For 16 crystals that contain tantalum, we calculated the minimum direct gaps with PBE0 in VASP, and the results are collected below. The crystal structures were relaxed beforehand with PBE. The column for mean atomic mass is derived from the formula alone and is not a calculated result.

```
crystal	structure	mean atomic mass (u)	minimum direct gap (eV)
TaAsO4	Pnna	53.31	5.0
TaCu3Te4	P-43m	110.25	3.0
K2TaNbO6	R3m	44.80	4.3
TaCu3Se4	P-43m	85.93	3.8
Mg2TaAlO6	P4/mmm	35.25	4.8
LaYTa2O8	P2	59.81	6.5
Ta2O5	C2/m	63.13	5.5
TaV2BiO10	Pm	46.56	2.6
Ba2ScTaO6	P4/mmm	59.66	3.3
Ta3VO10	Pm	53.84	3.7
Ta2NbVO10	Amm2	47.55	4.0
KTaO3	cubic perovskite	53.61	4.8
Ba2TaAlO6	P4/mmm	57.86	3.4
TaNbCu2O6	R3	49.69	2.4
TaAlPb2O6	P4/mmm	71.83	3.3
ScTaO4	Cmmm	48.32	4.8
```

Set against each other, the mean atomic mass and the minimum direct gap of these crystals show no clear connection. Of all the entries, LaYTa2O8 comes out with the largest minimum direct gap (6.5 eV) and TaNbCu2O6 with the smallest minimum direct gap (2.4 eV).